Calculations with UPET 0.3.1 at the PET-MAD-S 1.6 level furnish the substitution energy and distance to the site's neighbours of the 9 lead-doped crystals collected in the following table.

```json
[
  {"crystal": "Li5In4", "crystal structure": "P-3m1", "defect": "Pb-doped, cell of 36 atoms", "substitution energy (eV)": 0.3, "mean distance to neighbours (Å)": 3.18},
  {"crystal": "Al4C3", "crystal structure": "C2/m", "defect": "Pb-doped, +1.2% biaxial strain in the (11-20) plane, cell of 28 atoms", "substitution energy (eV)": 4.7, "mean distance to neighbours (Å)": 2.22},
  {"crystal": "GaInTe2", "crystal structure": "R-3m", "defect": "Pb-doped, cell of 52 atoms", "substitution energy (eV)": 0.0, "mean distance to neighbours (Å)": 3.18},
  {"crystal": "Zr2TaNbN4", "crystal structure": "Pmm2", "defect": "Pb-doped, cell of 32 atoms", "substitution energy (eV)": 6.2, "mean distance to neighbours (Å)": 2.43},
  {"crystal": "Au5Sb", "crystal structure": "R32", "defect": "Pb-doped, cell of 24 atoms", "substitution energy (eV)": -0.2, "mean distance to neighbours (Å)": 3.04},
  {"crystal": "InN", "crystal structure": "zinc blende", "defect": "Pb-doped, cell of 32 atoms", "substitution energy (eV)": 1.4, "mean distance to neighbours (Å)": 2.21},
  {"crystal": "GaInPt", "crystal structure": "half-Heusler", "defect": "Pb-doped, cell of 24 atoms", "substitution energy (eV)": 0.7, "mean distance to neighbours (Å)": 2.79},
  {"crystal": "MgSc", "crystal structure": "CsCl type", "defect": "Pb-doped, cell of 32 atoms", "substitution energy (eV)": -1.5, "mean distance to neighbours (Å)": 3.11},
  {"crystal": "ZrTiN2", "crystal structure": "R-3m", "defect": "Pb-doped, cell of 28 atoms", "substitution energy (eV)": 7.3, "mean distance to neighbours (Å)": 2.42}
]
```

Those crystals that contain nitrogen, 3 in number, average 2.35 Å in distance to the site's neighbours, whereas the rest average 2.92 Å. The substitution energy and the distance to the site's neighbours broadly move in opposite directions: where the one is higher, the other is usually smaller.

The tendency does not hold for Pb-doped Li5In4 and Pb-doped Au5Sb. Although the substitution energy of Pb-doped Li5In4 is higher (0.3 eV as against -0.2 eV), its distance to the site's neighbours of 3.18 Å is larger than the 3.04 Å of Pb-doped Au5Sb. A similar departure is seen for Pb-doped Zr2TaNbN4 relative to Pb-doped InN: with a substitution energy of 6.2 eV against 1.4 eV, Pb-doped Zr2TaNbN4 has the higher value, and yet its distance to the site's neighbours is larger, 2.43 Å compared with 2.21 Å for Pb-doped InN. Only neutral defects are considered here, and their energies assume that atoms are exchanged with the pure elements.